We report the lattice parameter a and density of 6 crystals of space group P4/nmm that contain fluorine, calculated at the MACE-MPA-0 level with MACE 0.3.16. Values of the mean atomic mass are derived from the formula rather than from the calculations.

```
crystal   mean atomic mass (u)  a (Å)  density (g/cm³)
PbBrF                      102  4.195             7.09
LaOF                        58  4.102             5.86
BaCdPF                      75  4.413             5.34
BaBrF                       79  4.606             4.92
Sr2FeO3F                    43  3.932             4.83
CaClF                       32  3.905             3.00
```

A larger lattice parameter a is, for the most part, accompanied by a higher mean atomic mass. BaCdPF and PbBrF run counter to this tendency. The lattice parameter a of BaCdPF (4.413 Å) exceeds that of PbBrF (4.195 Å), whereas the mean atomic mass of BaCdPF (75 u) is lower than that of PbBrF (102 u). Of the crystals considered, BaBrF has the largest lattice parameter a, at 4.606 Å, whereas CaClF has the smallest, at 3.905 Å.